**Table of crystals of space group Pmc2_1 that contain oxygen with their band gaps**

For 8 crystals of space group Pmc2_1 that contain oxygen, the table gives the band gaps that PBE calculations in Quantum ESPRESSO 7.5 yield. PBEsol provides the relaxed crystal structures that these calculations start from. We take the mean atomic mass from the chemical formula. No calculation is needed for it.

```
crystal	band gap (eV)	mean atomic mass (u)
La4Se3SO2	1.80	85.7
Cd2AgBiO4	0.69	75.7
WSnO5	2.12	54.6
Mg2AgBiO4	0.00	53.7
BaSc2HfO6	3.62	50.2
HfTiO4	2.81	48.4
BaSc2ZrO6	3.32	41.4
ZrTiO4	2.82	33.8
```

The smallest band gap belongs to Mg2AgBiO4 (0.00 eV), the largest band gap to BaSc2HfO6 (3.62 eV). In most cases, a crystal with a larger band gap shows a lower mean atomic mass. The tendency does not hold for La4Se3SO2 and Mg2AgBiO4. Although La4Se3SO2 has a larger band gap (1.80 eV against 0.00 eV), its mean atomic mass is higher than that of Mg2AgBiO4 (85.7 u against 53.7 u). Compare BaSc2HfO6 with ZrTiO4 as well. Here the larger band gap belongs to BaSc2HfO6 (3.62 eV, while ZrTiO4 has 2.82 eV), and still BaSc2HfO6 shows a higher mean atomic mass, namely 50.2 u against 33.8 u.

Compared with measurements, band gaps from PBE usually come out smaller.